This table gives calculated formation energy, density and mean nearest-neighbour distance for 16 crystals of space group P-3m1 that contain molybdenum. The calculations used PBE and were run in VASP.

\begin{tabular}{lrrr}
\hline
crystal & formation energy (eV/atom) & density (g/cm³) & mean nearest-neighbour distance (Å) \\
\hline
AuMo2 & 0.439 & 13.023 & 2.7412 \\
Ru5Mo & 0.027 & 11.798 & 2.6734 \\
WMoC2 & -0.017 & 11.919 & 2.2111 \\
ReMoP2 & -0.342 & 9.894 & 2.4473 \\
Ti4Mo2BN & -0.426 & 6.216 & 2.3226 \\
CrMoN2 & -0.437 & 7.959 & 2.0845 \\
Zr3Mo3Si2C4 & -0.495 & 6.876 & 2.2813 \\
Hf3Mo3Si2C4 & -0.511 & 9.761 & 2.2729 \\
HfW2MoN4 & -0.530 & 13.708 & 2.2047 \\
Ti3Mo3Si2C4 & -0.536 & 6.203 & 2.2082 \\
TaMo3N4 & -0.537 & 10.569 & 2.1769 \\
NbMo3N4 & -0.569 & 8.823 & 2.1886 \\
MoSe2O9 & -0.579 & 4.327 & 1.8260 \\
ZrMoN2 & -0.841 & 7.989 & 2.2299 \\
MoTe2O9 & -1.083 & 4.951 & 1.9015 \\
Ti2MoN3 & -1.212 & 6.628 & 2.1257 \\
\hline
\end{tabular}

Among these crystals, AuMo2 shows the largest mean nearest-neighbour distance (2.7412 Å), while MoSe2O9 shows the smallest (1.8260 Å). There is a general tendency for the formation energy to be higher when the mean nearest-neighbour distance is larger. Compared with CrMoN2, ZrMoN2 has a larger mean nearest-neighbour distance (2.2299 Å versus 2.0845 Å) but a lower formation energy (-0.841 eV/atom versus -0.437 eV/atom), contrary to the general pattern.